This table collects the calculated minimum direct gap and ionisation energy of 8 films with (11-20) faces. VASP 6.6.1 serves for all calculations, which use r2SCAN.

\begin{tabular}{lrrrr}
\hline
crystal & crystal structure & film & minimum direct gap (eV) & ionisation energy (eV) \\
\hline
GaAlAs2(11-20) & R3m & 12.2 Å & 1.659 & 5.403 \\
MgBe2As2(11-20) & P-3m1 & 3.8 Å & 2.228 & 5.540 \\
GaAlN2(11-20) & R3m & 6.3 Å & 2.561 & 5.908 \\
Al2PN(11-20) & P3m1 & 3.5 Å & 3.162 & 5.972 \\
Y2ScAlO6(11-20) & P-6m2 & 3.5 Å & 4.137 & 6.121 \\
Zn2BeS3(11-20) & P3m1 & 5.5 Å & 3.109 & 6.449 \\
MgZnSeS(11-20) & P3m1 & 4.0 Å & 3.545 & 6.524 \\
CsSbF6(11-20) & R-3 & 11.3 Å & 6.251 & 9.980 \\
\hline
\end{tabular}

The highest ionisation energy belongs to CsSbF6(11-20) (9.980 eV) and the lowest ionisation energy to GaAlAs2(11-20) (5.403 eV). A larger minimum direct gap mostly goes with a higher ionisation energy in this set. The trend does not hold for Al2PN(11-20) and Zn2BeS3(11-20). Although the minimum direct gap of Al2PN(11-20) is larger (3.162 eV against 3.109 eV), its ionisation energy is lower (5.972 eV against 6.449 eV). Averaged over the 4 crystals that contain aluminium, the ionisation energy is 5.851 eV. The other crystals give a mean of 7.123 eV.